## Results: minimum direct gap and effective hole mass for crystals that contain tellurium

I used VASP with LAK to calculate the minimum direct gap and effective hole mass of the 8 crystals that contain tellurium in this table. The structures were relaxed beforehand with PBEsol, not with the method used here. I did not calculate the mean atomic mass. It is fixed by the formula of each crystal.

| crystal | structure | minimum direct gap (eV) | mean atomic mass (u) | hole mass (mₑ) |
|---|---|---|---|---|
| SnPb2TeS2 | Imm2 | 0.42 | 120.8 | 0.100 |
| Cd4Hg3Te6Se | Cm | 0.47 | 135.4 | 0.119 |
| Y2Pd2SiTe | R3m | 0.83 | 91.1 | 0.209 |
| Ca5Te4O | I4/mmm | 1.60 | 72.7 | 0.392 |
| Mg3HgTe3S | Pmm2 | 1.78 | 86.0 | 0.462 |
| LiTeH | Pmc2_1 | 2.39 | 45.2 | 0.636 |
| MgZn2Te3 | Imm2 | 2.44 | 89.6 | 0.311 |
| Rb2TeBr3Cl3 | R3m | 2.74 | 71.6 | 1.562 |

- Rb2TeBr3Cl3 has the largest effective hole mass in the table, 1.562 mₑ, and SnPb2TeS2 has the smallest effective hole mass, 0.100 mₑ.
- On the whole, the effective hole mass is smaller where the mean atomic mass is higher.
- Cd4Hg3Te6Se and SnPb2TeS2 go against this. Cd4Hg3Te6Se has the higher mean atomic mass of the two, 135.4 u compared with 120.8 u, but its effective hole mass, 0.119 mₑ, is larger than the 0.100 mₑ of SnPb2TeS2.
- For Ca5Te4O I get a mean atomic mass of 72.7 u and for Rb2TeBr3Cl3 one of 71.6 u, so nearly the same. Their effective hole masses, 0.392 mₑ and 1.562 mₑ, are clearly apart.